This table holds the lattice parameter a and density of 9 crystals of space group P-31m that contain oxygen. The numbers come from PET-OMat-S calculations run in UPET. The mean atomic mass is not a calculated result. It follows from the formula.

```json
[
  {"crystal": "BaSb2O6", "a (Å)": 5.392, "mean atomic mass (u)": 53, "density (g/cm³)": 5.36},
  {"crystal": "PbSb2O6", "a (Å)": 5.381, "mean atomic mass (u)": 61, "density (g/cm³)": 6.60},
  {"crystal": "CoAs2O6", "a (Å)": 4.860, "mean atomic mass (u)": 34, "density (g/cm³)": 5.41},
  {"crystal": "CaAs2O6", "a (Å)": 4.919, "mean atomic mass (u)": 32, "density (g/cm³)": 4.40},
  {"crystal": "SrPd2O6", "a (Å)": 5.225, "mean atomic mass (u)": 44, "density (g/cm³)": 5.12},
  {"crystal": "BaW2O6", "a (Å)": 5.428, "mean atomic mass (u)": 67, "density (g/cm³)": 6.77},
  {"crystal": "La2MoO6", "a (Å)": 5.805, "mean atomic mass (u)": 52, "density (g/cm³)": 5.82},
  {"crystal": "BaMo2O6", "a (Å)": 5.371, "mean atomic mass (u)": 47, "density (g/cm³)": 4.90},
  {"crystal": "SrSb2O6", "a (Å)": 5.353, "mean atomic mass (u)": 47, "density (g/cm³)": 5.23}
]
```

The lattice parameter a is largest for La2MoO6 (5.805 Å) and smallest for CoAs2O6 (4.860 Å). Compare the mean atomic mass and lattice parameter a columns. Mostly, where the mean atomic mass is higher, the lattice parameter a is larger too. Not all crystals follow it. PbSb2O6 has a higher mean atomic mass than La2MoO6, 61 u versus 52 u. Its lattice parameter a, however, is smaller: 5.381 Å versus 5.805 Å.